## Crystals of space group I4/mmm that contain oxygen and their band gaps

We consider 6 crystals of space group I4/mmm that contain oxygen. Their band gaps were calculated with SIESTA at the vdW-DF-cx level and are listed below. Structural relaxation was carried out beforehand, with PBEsol. Of the quantities listed, only the mean atomic mass is obtained from the formula rather than from the calculations.

\begin{tabular}{lrr}
\hline
crystal & band gap (eV) & mean atomic mass (u) \\
\hline
Ba2ZrO4 & 3.0 & 61.41 \\
Sr2TiO4 & 2.0 & 41.01 \\
Ba2SrCaTi4O12 & 1.8 & 39.29 \\
Sr2RhO4 & 0.0 & 48.88 \\
Sr2RuO4 & 0.0 & 48.62 \\
Sr2CrO4 & 0.0 & 41.60 \\
\hline
\end{tabular}

In this table, the mean atomic mass and the band gap show no clear relation.